For 8 crystals of space group P3m1 that contain mercury, the formation energies given here were obtained from PBE calculations carried out with GPAW. Unlike the other columns, the mean atomic mass is derived from the formula rather than calculated.

| crystal | mean atomic mass (u) | formation energy (eV/atom) |
|---|---|---|
| ZnHg2SeS2 | 102 | −0.3636 |
| ZnCdHgTe3 | 127 | −0.3575 |
| Zn2CdHgSe4 | 95 | −0.5433 |
| HgSn2Te2Se | 129 | −0.2206 |
| Au5Hg | 198 | 0.0387 |
| MnHgSeS | 92 | −0.2963 |
| Zn5HgO6 | 52 | −1.1899 |
| K3NaHg8 | 145 | −0.2311 |

In general, a higher formation energy goes along with a higher mean atomic mass in this set. MnHgSeS and ZnHg2SeS2 go against this: MnHgSeS has the higher formation energy of the two (−0.2963 eV/atom against −0.3636 eV/atom), yet its mean atomic mass is lower (92 u against 102 u). Of all the crystals in the table, Au5Hg shows the highest formation energy (0.0387 eV/atom) and Zn5HgO6 the lowest (−1.1899 eV/atom). For the 4 crystals that contain zinc, the mean formation energy comes to −0.6136 eV/atom, and for the others to −0.1773 eV/atom.